### Computed work function, density of states near the Fermi level and surface energy for films that contain titanium

Below are 12 films that contain titanium, each with its work function, density of states near the Fermi level and surface energy as calculated with PBEsol in Quantum ESPRESSO 7.5.

```
crystal          crystal structure    film  work function (eV)  DOS within 0.2 eV of the Fermi level (states/eV per atom)  surface energy (J/m²)
TiO(010)                      C2/m   4.1 Å                2.75                                                       0.51                  1.257
ZrTi2N3(100)                  C2/m  13.0 Å                2.52                                                       0.38                  1.274
TiGeSb(100)                 P4/nmm   7.4 Å                4.27                                                       0.75                  1.444
TiCu(11-20)                WC type   5.3 Å                3.36                                                       1.30                  1.792
ZrTiSi4(010)                   P-1  10.0 Å                3.91                                                       0.50                  1.869
TiSiGe(001)                   P2/c   6.5 Å                4.09                                                       0.77                  1.935
TiVSi4(110)                   F222   6.1 Å                4.26                                                       0.82                  2.669
HfTiN2(100)                   C2/m   9.3 Å                3.48                                                       0.39                  2.874
HfTi2N3(001)                  Immm   9.2 Å                3.34                                                       0.34                  2.909
HfTi4N5(001)                  Immm  15.1 Å                3.12                                                       0.45                  2.973
ZrTi2CN2(11-20)               P3m1   6.2 Å                3.38                                                       0.46                  3.048
Ti2CO(10-10)                  R-3m   5.2 Å                4.07                                                       0.61                  3.155
```

Sorting by density of states near the Fermi level leaves the surface energy without a recognizable pattern.